# Computed volume per atom and estimated Vickers hardness for crystals of space group Pm

Calculated values of the volume per atom and estimated Vickers hardness for 9 crystals of space group Pm are summarized below. The calculations used SevenNet-l3i5 as implemented in SevenNet 0.13.0.

| crystal | volume per atom (Å³) | estimated Vickers hardness (GPa) |
|---|---|---|
| Si2Ge3SnN8 | 12.6 | 10.4 |
| Al4PN3 | 12.5 | 10.3 |
| Si5GeSn2 | 24.2 | 4.7 |
| Al5GaSbAs5 | 24.8 | 4.4 |
| Ga4In2SbAs4P | 26.1 | 4.1 |
| In2AsP | 28.0 | 4.1 |
| Si2Ge11Sn3 | 25.5 | 3.5 |
| Al2GaIn5Sb5P3 | 30.1 | 3.0 |
| Ga4In2Sb5P | 30.1 | 2.8 |

Taking only the 4 crystals that contain indium, the mean volume per atom comes to 28.6 Å³. Over all other entries it is 19.9 Å³. A higher estimated Vickers hardness is mostly accompanied by a smaller volume per atom in this set, though not in every case. In2AsP runs against this trend. Its estimated Vickers hardness is higher than that of Si2Ge11Sn3 (4.1 GPa against 3.5 GPa), yet its volume per atom is larger (28.0 Å³ against 25.5 Å³).